The table lists the change in volume per atom and distance to the site's neighbours of 11 point defects in crystals that contain magnesium, all calculated with PBE in the unnamed plane-wave code.

```
crystal	crystal structure	defect	change in volume (%)	mean distance to neighbours (Å)
PrMg2	cubic Laves	12.5% Ca	0.4	3.69
MgS	rock salt	Se-doped, cell of 54 atoms	0.6	2.68
MgCd2SeS2	P3m1	6.25% P	0.1	2.54
Mg3Cd3Se5S	P3m1	P-doped, cell of 48 atoms	-0.6	2.53
MgCu5S6	Cm	10% Al	1.3	2.29
Mg4ZnO5	R-3m	In-doped, cell of 40 atoms	3.1	2.25
MgZn3O4	P3m1	F-doped, cell of 32 atoms	2.0	2.19
MgZn7O8	Pm	H-doped, cell of 32 atoms	0.9	2.09
MgZn2O3	P3m1	25% Ga	2.5	2.00
Mg2SiSnO6	R3	Ti-doped, cell of 40 atoms	-1.3	1.99
MgZn5O6	Cm	6.67% Fe	0.4	1.97
```

PrMg2 with 12.5% Ca shows the largest distance to the site's neighbours in the table (3.69 Å), MgZn5O6 with 6.67% Fe the smallest (1.97 Å). Between change in volume per atom and distance to the site's neighbours the table reveals no consistent trend. The 6 crystals that contain oxygen have a mean distance to the site's neighbours of 2.08 Å, the remainder one of 2.75 Å.